**Table of formation energies for crystals that contain tungsten**

Calculations with PBE, carried out in VASP, yielded the formation energies of the 11 crystals that contain tungsten shown in the table. Unlike the other columns, the mean atomic mass is derived directly from the formula rather than calculated.

```
crystal       structure  formation energy (eV/atom)  mean atomic mass (u)
TaNb2WGe4           R3m                       0.188                 105.1
W2Mo               Cmmm                      -0.004                 154.5
Co7Ni6W13          R-3m                      -0.021                 121.3
HfVW2Si4           Pmm2                      -0.177                  88.7
Ni12Pd8W3Si6      Fm-3m                      -0.203                  78.5
TiAl6W             C2/m                      -0.293                  49.2
Ta2WCN2              Pm                      -0.645                  97.6
Zr2WMoN4          P-6m2                      -0.841                  64.8
TiVWN3             Amm2                      -1.030                  54.1
WMo3O12           Im-3m                      -1.947                  41.5
TaWO4           P-42_1m                      -2.230                  71.5
```

With 0.188 eV/atom, the formation energy of TaNb2WGe4 is the highest in the table. That of TaWO4, -2.230 eV/atom, is the lowest. In most cases, the mean atomic mass is higher where the formation energy is higher. An exception is formed by TiAl6W and TaWO4: TiAl6W has the higher formation energy (-0.293 eV/atom against -2.230 eV/atom), yet its mean atomic mass is lower (49.2 u against 71.5 u).

It cannot be concluded from these calculations that all of the crystals can be made. Some exist only on paper.